# Table of calculated minimum direct gap and ionisation energy: films that contain gallium

Calculations with HSEsol in VASP were carried out for 12 films that contain gallium. The resulting minimum direct gap and ionisation energy are summarized in the table. The geometries used here had been obtained beforehand by relaxation with PBEsol.

| crystal | crystal structure | film | minimum direct gap (eV) | ionisation energy (eV) |
|---|---|---|---|---|
| Ga3AlN4(010) | Cm | 4.7 Å | 2.679 | 6.343 |
| GaInP2(100) | Pmn2_1 | 4.0 Å | 2.677 | 6.181 |
| GaIn3N4(010) | Cm | 6.9 Å | 1.634 | 6.125 |
| GaCuSe2(110) | I-42d | 5.9 Å | 1.763 | 6.084 |
| Ga3SbAsP(11-20) | P3m1 | 4.1 Å | 2.308 | 5.660 |
| Ga2AsP(11-20) | R3m | 5.9 Å | 1.100 | 5.617 |
| GaAlSb2(11-20) | R3m | 4.3 Å | 1.974 | 5.441 |
| GaAs(110) | zinc blende | 16.1 Å | 1.626 | 5.369 |
| AlGa2SbAs2(010) | Imm2 | 10.3 Å | 1.554 | 5.217 |
| Ga3SbAs2(100) | I-4m2 | 10.3 Å | 1.254 | 5.101 |
| GaN(110) | – | 8 Å, Ga at the surface | 0.413 | 5.093 |
| Ga2In2AsPN2(11-20) | – | 7 Å, P at the surface | 0.585 | 4.966 |

Values of the ionisation energy range from 4.966 eV for Ga2In2AsPN2(11-20) to 6.343 eV for Ga3AlN4(010). Crystals with a larger minimum direct gap tend to have a higher ionisation energy as well.

One deviation is seen for Ga3SbAsP(11-20) compared with GaIn3N4(010): the minimum direct gap is larger for Ga3SbAsP(11-20) (2.308 eV) than for GaIn3N4(010) (1.634 eV), whereas the ionisation energy of Ga3SbAsP(11-20) (5.660 eV) is lower than that of GaIn3N4(010) (6.125 eV). Averaged over the 6 crystals that contain arsenic, the ionisation energy is 5.322 eV. For the other crystals, the average is 5.878 eV.